Data brief: substitution energy and distance to the site's neighbours of bismuth-doped crystals

For each of 9 bismuth-doped crystals, the table gives the substitution energy and distance to the site's neighbours as calculated with PBEsol in GPAW.

```json
[
  {"crystal": "TiSiC2", "crystal structure": "P3m1", "defect": "Bi-doped, cell of 36 atoms", "substitution energy (eV)": 4.0, "mean distance to neighbours (Å)": 2.2203},
  {"crystal": "SiGe3O8", "crystal structure": "C2/m", "defect": "Bi-doped, cell of 36 atoms", "substitution energy (eV)": 4.7, "mean distance to neighbours (Å)": 2.1331},
  {"crystal": "SrGaGeH", "crystal structure": "P3m1", "defect": "Bi-doped, cell of 36 atoms", "substitution energy (eV)": 3.8, "mean distance to neighbours (Å)": 2.5392},
  {"crystal": "MgGeP2", "crystal structure": "I-42d", "defect": "Bi-doped, cell of 32 atoms", "substitution energy (eV)": 1.6, "mean distance to neighbours (Å)": 2.6654},
  {"crystal": "Si5Ge", "crystal structure": "C2/m", "defect": "Bi-doped, cell of 36 atoms", "substitution energy (eV)": 1.3, "mean distance to neighbours (Å)": 2.6538},
  {"crystal": "Cd2SeS", "crystal structure": "R3m", "defect": "Bi-doped, −3% biaxial strain in the (0001) plane, cell of 28 atoms", "substitution energy (eV)": 2.2, "mean distance to neighbours (Å)": 2.7874},
  {"crystal": "CaH2", "crystal structure": "Pnma", "defect": "Bi-doped, cell of 24 atoms", "substitution energy (eV)": 4.3, "mean distance to neighbours (Å)": 2.4789},
  {"crystal": "Ge2TeSe", "crystal structure": "R3m", "defect": "Bi-doped, cell of 32 atoms", "substitution energy (eV)": 0.9, "mean distance to neighbours (Å)": 2.9192},
  {"crystal": "Ge3SnSe8", "crystal structure": "P-4", "defect": "Bi-doped, cell of 24 atoms", "substitution energy (eV)": 1.0, "mean distance to neighbours (Å)": 2.7474}
]
```

The substitution energy of Bi-doped SiGe3O8 is the highest in the table, at 4.7 eV, and that of Bi-doped Ge2TeSe the lowest, at 0.9 eV. As a tendency, a higher substitution energy goes with a smaller distance to the site's neighbours. For Bi-doped Cd2SeS and Bi-doped Si5Ge the order is different: Bi-doped Cd2SeS has the higher substitution energy (2.2 eV versus 1.3 eV), while its distance to the site's neighbours (2.7874 Å) is larger than that of Bi-doped Si5Ge (2.6538 Å). Defect energies are for neutral defects, with atoms exchanged with the pure elements.